Band gaps of crystals of space group R3m that contain phosphorus

Using VASP with mBJ, we calculated the band gaps of 8 crystals of space group R3m that contain phosphorus. The table summarises these values. We take the crystal structures as relaxed earlier with PBE. We should keep in mind that the mean atomic mass comes from the formula alone, not from the calculations.

<table>
<tr><th>crystal</th><th>band gap (eV)</th><th>mean atomic mass (u)</th></tr>
<tr><td>Al2AsP</td><td>2.1</td><td>40</td></tr>
<tr><td>AlInP2</td><td>2.1</td><td>51</td></tr>
<tr><td>Ga2AsP</td><td>1.7</td><td>61</td></tr>
<tr><td>Fe3PO7</td><td>2.2</td><td>28</td></tr>
<tr><td>In2AsP</td><td>0.8</td><td>84</td></tr>
<tr><td>InBAsP</td><td>0.0</td><td>58</td></tr>
<tr><td>GaAlP2</td><td>2.4</td><td>40</td></tr>
<tr><td>Al3GaAs3P</td><td>2.0</td><td>51</td></tr>
</table>

There is a general tendency for the band gap to be smaller in crystals whose mean atomic mass is higher. An exception appears with Ga2AsP and InBAsP. The band gap of Ga2AsP is larger (1.7 eV, against 0.0 eV for InBAsP), even though Ga2AsP has the higher mean atomic mass (61 u, against 58 u). The series Al2AsP 2.1 eV, Ga2AsP 1.7 eV, In2AsP 0.8 eV changes only one element, taken from successive rows of one group. The band gap drops at every step.